# Crystals of space group P4mm that contain platinum: net spin moment per atom and formation energy

This table holds calculated values of the net spin moment per atom and formation energy for 8 crystals of space group P4mm that contain platinum. All calculations used PBEsol and were run in VASP.

```json
[
  {"crystal": "Fe3NiPtIr", "net moment per atom (μB)": 1.728, "formation energy (eV/atom)": 0.041},
  {"crystal": "MnNi4Pd2Pt", "net moment per atom (μB)": 0.739, "formation energy (eV/atom)": -0.042},
  {"crystal": "Mn2FeCoNi2Pt2", "net moment per atom (μB)": 1.684, "formation energy (eV/atom)": -0.043},
  {"crystal": "MnCoPdPt", "net moment per atom (μB)": 1.596, "formation energy (eV/atom)": -0.057},
  {"crystal": "MnFe2Pd5Pt2", "net moment per atom (μB)": 1.170, "formation energy (eV/atom)": -0.062},
  {"crystal": "Fe3Ni3Pt2", "net moment per atom (μB)": 1.375, "formation energy (eV/atom)": -0.117},
  {"crystal": "MnCoPt6", "net moment per atom (μB)": 0.000, "formation energy (eV/atom)": -0.177},
  {"crystal": "Ni3Pt2RuSi6", "net moment per atom (μB)": 0.038, "formation energy (eV/atom)": -0.564}
]
```

In most cases, the crystal with the higher formation energy also has the larger net spin moment per atom. Compare MnNi4Pd2Pt and MnCoPdPt: MnNi4Pd2Pt has a higher formation energy, -0.042 eV/atom against -0.057 eV/atom, and still its net spin moment per atom of 0.739 μB is smaller than the 1.596 μB of MnCoPdPt.

The mean net spin moment per atom is 1.489 μB among the 4 crystals that contain iron and 0.593 μB among all others. Of all entries, Fe3NiPtIr has the largest net spin moment per atom (1.728 μB), while MnCoPt6 has the smallest (0.000 μB).